## Calculated minimum direct gap, formation energy and volume per atom of crystals that contain tellurium

Below are calculated values for 9 crystals that contain tellurium. The table gives the minimum direct gap, formation energy and volume per atom, computed with PBEsol in VASP. The calculations do not give the mean atomic mass. It is derived from the formula of each crystal.

```
crystal      structure  minimum direct gap (eV)  mean atomic mass (u)  formation energy (eV/atom)  volume per atom (Å³)
Mg3Cd4Te6Se         Cm                    1.203                 97.65                       -0.60                 32.87
MgZn2Cd3Te6       P3m1                    0.827                104.82                       -0.44                 31.98
Mg4Te3Se         P-43m                    2.046                 69.87                       -0.91                 31.44
Pb4Te3S           C2/m                    0.568                155.46                       -0.40                 31.29
Ba3TeO2         I4/mmm                    1.269                 95.26                       -1.91                 30.43
Mg6CdTe4Se3        R3m                    1.178                 71.83                       -0.90                 30.29
Rb2Cu2TeSe        P4mm                    0.352                 84.10                       -0.51                 26.16
Ga2TeS2         I4_1md                    2.111                 66.23                       -0.57                 25.12
Zn3TeSe2          P3m1                    0.465                 80.28                       -0.55                 24.23
```

Crystals with a higher formation energy mostly have a smaller minimum direct gap. Compare MgZn2Cd3Te6 with Zn3TeSe2. The formation energy is -0.44 eV/atom for MgZn2Cd3Te6 and -0.55 eV/atom for Zn3TeSe2. The minimum direct gap is 0.827 eV for MgZn2Cd3Te6 and 0.465 eV for Zn3TeSe2, so it is larger for the crystal with the higher formation energy. Pb4Te3S and Rb2Cu2TeSe form one more exception. The formation energy is higher for Pb4Te3S (-0.40 eV/atom) than for Rb2Cu2TeSe (-0.51 eV/atom). The minimum direct gap, however, is larger for Pb4Te3S. It is 0.568 eV, compared with 0.352 eV for Rb2Cu2TeSe. The formation energy is highest for Pb4Te3S (-0.40 eV/atom) and lowest for Ba3TeO2 (-1.91 eV/atom). With almost equal formation energies (-0.91 eV/atom and -0.90 eV/atom), Mg4Te3Se and Mg6CdTe4Se3 still differ clearly in minimum direct gap: 2.046 eV against 1.178 eV.